## Table of minimum direct gap and formation energy for crystals that contain germanium

Below are 10 crystals that contain germanium with their minimum direct gap and formation energy. All values are calculated, with PBE in Quantum ESPRESSO 7.5.

| crystal | minimum direct gap (eV) | formation energy (eV/atom) |
|---|---|---|
| GeSnSe4 (I-4) | 1.400 | -0.2832 |
| Si2GeSnO8 (P3) | 2.807 | -2.0574 |
| ZrSiGe2O8 (C2) | 4.353 | -2.2727 |
| TiGeO4 (Cmmm) | 1.234 | -2.3075 |
| Ge6Te3Se2S (C2/m) | 0.250 | -0.1249 |
| ZrGeO4 (I4_1/a) | 3.873 | -2.5278 |
| GeSn4Te4S (R3m) | 0.352 | -0.2554 |
| Ti2NiPtGe2 (P-4m2) | 0.637 | -0.7562 |
| Si5Ge2C (I-4) | 0.265 | 0.0992 |
| Sc4GeO8 (C2/m) | 3.473 | -3.0018 |

In most pairs of crystals, the one with the larger minimum direct gap has the lower formation energy. I note Si2GeSnO8 and TiGeO4 as one departure from the rule. The minimum direct gap of Si2GeSnO8 (2.807 eV) is larger than that of TiGeO4 (1.234 eV), and still its formation energy, -2.0574 eV/atom, is higher than -2.3075 eV/atom. A mean formation energy of -2.4334 eV/atom is found for the 5 crystals that contain oxygen, against -0.2641 eV/atom for the remaining ones.